# Crystals that contain silver: calculated mean nearest-neighbour distance and band gap

We calculated the mean nearest-neighbour distance and band gap of 15 crystals that contain silver using r2SCAN+D3(BJ) as implemented in the unnamed code, and the results are collected in the following table.

\begin{tabular}{lrr}
\hline
crystal & mean nearest-neighbour distance (Å) & band gap (eV) \\
\hline
AgCNO (Ama2) & 1.4667 & 2.52 \\
AgNO2 (Imm2) & 1.5026 & 1.44 \\
AgPO3 (Fd-3m) & 1.8471 & 1.42 \\
AlAgO2 (P3m1) & 1.9678 & 1.76 \\
AlGaAg2O4 (P-3m1) & 1.9868 & 1.34 \\
GaAg2BSeS3 (P1) & 2.1428 & 2.00 \\
GaAg2BSe2S2 (C2) & 2.1673 & 1.75 \\
AgBiP2Se6 (R-3) & 2.3250 & 1.68 \\
Sc2CuAgS4 (I-42m) & 2.3636 & 1.61 \\
Cu2AgRh (Heusler) & 2.5770 & 0.00 \\
LiTi4CuAg2 (P4mm) & 2.7162 & 0.00 \\
AlAgTe2 (P3m1) & 2.7428 & 0.22 \\
Ca3Ag3As2P (P-6) & 2.7684 & 0.00 \\
AgInTe2 (I-42d) & 2.7842 & 0.59 \\
LiAgAuSn (F-43m) & 2.8362 & 0.00 \\
\hline
\end{tabular}

- The mean nearest-neighbour distance is largest for LiAgAuSn (2.8362 Å) and smallest for AgCNO (1.4667 Å).
- In general, a larger band gap goes along with a smaller mean nearest-neighbour distance in this set.
- This trend does not hold for every pair, however. Of GaAg2BSeS3 and AgNO2, GaAg2BSeS3 has the larger band gap (2.00 eV against 1.44 eV), yet its mean nearest-neighbour distance (2.1428 Å) is larger than that of AgNO2 (1.5026 Å).

The present calculations say nothing about whether all of these crystals can be made, and some have so far been described only on paper.